### Computed substitution energy and distance to the site's neighbours for a set of phosphorus-doped crystals that contain selenium

The following table gives calculated values for the substitution energy and distance to the site's neighbours of 14 phosphorus-doped crystals that contain selenium. The calculations were carried out in UPET with PET-OMat-S+D3(BJ).

| crystal | crystal structure | defect | substitution energy (eV) | mean distance to neighbours (Å) |
|---|---|---|---|---|
| MgZn2SeS2 | P3m1 | P-doped, +1.5% biaxial strain in the (0001) plane, cell of 24 atoms | 1.88 | 2.314 |
| Se | P3_121 | P-doped, cell of 27 atoms | 0.57 | 2.316 |
| Al2SeS | P-6m2 | P-doped, cell of 32 atoms | 2.04 | 2.322 |
| MgZnSe2 | P3m1 | P-doped, cell of 36 atoms | 1.57 | 2.345 |
| Ga2TeSe | R3m | P-doped, −1.2% biaxial strain in the (0001) plane, cell of 28 atoms | 1.04 | 2.374 |
| WSeS | P-6m2 | P-doped, cell of 36 atoms | 1.50 | 2.453 |
| ZrTiSeS3 | P3m1 | P-doped, cell of 24 atoms | 1.70 | 2.458 |
| GaIn3Se4 | P3m1 | P-doped, cell of 32 atoms | 1.54 | 2.511 |
| Hf2Se3S | P3m1 | P-doped, cell of 24 atoms | 2.40 | 2.539 |
| HfPtSe2S2 | Pm | P-doped, cell of 24 atoms | 1.57 | 2.567 |
| In4Te2SeS | P3m1 | P-doped, cell of 32 atoms | 1.43 | 2.574 |
| Sn2SeS3 | P3m1 | P-doped, cell of 24 atoms | 1.87 | 2.591 |
| SnSeS | P3m1 | P-doped, cell of 24 atoms | 1.72 | 2.615 |
| BiSbTeSe2 | Cm | P-doped, cell of 30 atoms | 1.19 | 2.732 |

The substitution energy ranges from 0.57 eV for P-doped Se to 2.40 eV for P-doped Hf2Se3S. The substitution energy does not follow the distance to the site's neighbours in any clear way here. Compare P-doped Se with P-doped Al2SeS. With a distance to the site's neighbours of 2.316 Å and 2.322 Å respectively, they are very close in this respect, whereas the substitution energy is 0.57 eV for P-doped Se and 2.04 eV for P-doped Al2SeS. It is useful to divide the table into two groups. For the 9 crystals that contain sulfur, the mean substitution energy is 1.79 eV. For the other crystals it is 1.18 eV.

Each defect is neutral, and its energy is taken relative to the pure elements, with which atoms are exchanged.